### Table of change in volume per atom and maximum atomic spin moment for vanadium-doped crystals

The following change in volume per atom and maximum atomic spin moment of 11 vanadium-doped crystals come from calculations I ran in the unnamed plane-wave code with r2SCAN.

```
crystal	crystal structure	defect	change in volume (%)	max. spin moment of an atom (μB)
MgSiN2	Pna2_1	V-doped, cell of 32 atoms	1.77	0.81
GeO2	rutile	V-doped, cell of 24 atoms	0.68	0.87
GaN	zinc blende	V-doped, cell of 32 atoms	0.52	1.58
TaNb2Co3	P4/mmm	V-doped, cell of 24 atoms	-1.33	1.68
InGaZnO4	R3m	V-doped, cell of 28 atoms	-1.94	1.69
NiO	R-3m	V-doped, cell of 52 atoms	0.54	2.28
CdSiP2	I-42d	V-doped, cell of 40 atoms	-0.75	2.34
ZnS	P6_3mc	V-doped, cell of 48 atoms	0.40	2.39
AuSn	NiAs type	V-doped, cell of 32 atoms	-0.68	2.62
HgTe	P3_221	V-doped, cell of 24 atoms	-2.77	2.70
In	I4/mmm	V-doped, cell of 32 atoms	-2.11	3.16
```

The change in volume per atom ranges from -2.77 % for V-doped HgTe to 1.77 % for V-doped MgSiN2. Where the change in volume per atom is larger, the maximum atomic spin moment tends to be smaller. The tendency does not hold for V-doped ZnS and V-doped TaNb2Co3. Although V-doped ZnS has the larger change in volume per atom, 0.40 % compared with -1.33 %, its maximum atomic spin moment of 2.39 μB is larger than the 1.68 μB of V-doped TaNb2Co3.